## Crystals that contain magnesium: net spin moment per atom, mean nearest-neighbour distance and density

I calculated the net spin moment per atom, mean nearest-neighbour distance and density for 13 crystals that contain magnesium with PBE, using VASP 6.6.1, and list the results below. I did not calculate the mean atomic mass. It follows from the chemical formula. Because PBE usually gives slightly larger volumes than measured, the densities here are likely slightly too low.

| crystal | structure | net moment per atom (μB) | mean atomic mass (u) | mean nearest-neighbour distance (Å) | density (g/cm³) |
|---|---|---|---|---|---|
| MgMnTe2 | P-3m1 | 1.2 | 83.6 | 2.941 | 5.4 |
| MgMn3Ni8Sn4 | Pm-3m | 0.7 | 70.8 | 2.610 | 8.4 |
| MgMnSe2 | Cm | 1.2 | 59.3 | 2.562 | 3.7 |
| MgMnSe2 | P-3m1 | 1.2 | 59.3 | 2.738 | 4.8 |
| SrDyMgSbO6 | F-43m | 0.5 | 49.2 | 2.195 | 5.7 |
| MgCuS2 | P-6m2 | 0.1 | 38.0 | 2.342 | 3.1 |
| MgTiCl3 | Cmcm | 0.6 | 35.7 | 2.491 | 2.7 |
| MgVPCl | P4/mmm | 0.0 | 35.4 | 2.559 | 3.3 |
| Mg2Cu3O5 | C2/m | 0.1 | 31.9 | 1.999 | 5.3 |
| CaMgFe4O8 | R3m | 0.6 | 29.7 | 1.973 | 4.3 |
| MgNi2O4 | spinel | 0.3 | 29.4 | 1.971 | 4.8 |
| MgFe2O4 | Cmcm | 0.0 | 28.6 | 2.001 | 4.8 |
| MgFeO3 | R-3 | 0.4 | 25.6 | 1.919 | 4.4 |

As a rule, a larger net spin moment per atom goes with a higher mean atomic mass in this table, with some exceptions. The tendency does not hold for MgFeO3 and MgVPCl. Although MgFeO3 has the larger net spin moment per atom, 0.4 μB compared with 0.0 μB, its mean atomic mass of 25.6 u is lower than the 35.4 u of MgVPCl. Averaged over the 4 crystals that contain manganese, the net spin moment per atom is 1.1 μB. For the rest it is 0.3 μB.